**Calculation record: electron affinity, ionisation energy and band gap of single layers**

For 17 single layers, the electron affinity, ionisation energy and band gap were calculated with HSE06@PBE, using GPAW, and are listed below. The structures used here come from a prior relaxation with PBE.

```
crystal      electron affinity (eV)  ionisation energy (eV)  band gap (eV)
PbO2                          7.027                   9.326          2.299
Zr2SnS6                       5.609                   7.235          1.625
Bi5SbS9                       5.097                   6.571          1.474
GaIn2S3                       4.176                   6.822          2.646
SnCl2                         4.148                   7.390          3.242
SnPbCl4                       4.095                   7.441          3.347
SnPbBr4                       4.088                   7.076          2.988
As2Te3                        4.067                   5.020          0.953
SnPbI4                        3.740                   6.501          2.761
Si4Sn2As3P3                   3.599                   5.837          2.238
Ga3TeSe2                      3.593                   6.021          2.429
Ge4Te3Se                      3.232                   4.510          1.278
Ga2NCl                        3.229                   6.349          3.120
GeO                           2.560                   6.234          3.674
InCl                          2.251                   5.761          3.510
SnO                           2.109                   6.029          3.921
AlB3N4                        1.290                   6.419          5.129
```

The electron affinity ranges from 1.290 eV for AlB3N4 to 7.027 eV for PbO2. Across the table, the ionisation energy mostly increases with the electron affinity. Compared with AlB3N4, As2Te3 has a larger electron affinity (4.067 eV against 1.290 eV) but an ionisation energy that is lower (5.020 eV against 6.419 eV). This pair runs against the tendency.